We calculated the band gaps for 9 crystals of space group R3m with LDA in Elk 10.4.9. The results are given in the table. Before these calculations, the crystal structures had been relaxed with PBEsol. The column for mean atomic mass did not come from the calculations. It was worked out from the formula.

```
crystal     band gap (eV)  mean atomic mass (u)
ZnCdO2               0.00                  52.4
SrZrPt2Bi2           0.00                 164.5
In2AsP               0.00                  83.9
GeS                  0.23                  52.3
GeSe                 0.27                  75.8
GeTe                 0.43                 100.1
SiPbC2               0.56                  64.8
CsPbCl3              1.76                  89.3
SrHfO3               3.71                  62.8
```

The series GeS 0.23 eV, GeSe 0.27 eV, GeTe 0.43 eV replaced a single element by the next one down its group, and each replacement raised the band gap. In this table, the band gap and the mean atomic mass showed no clear relation to each other.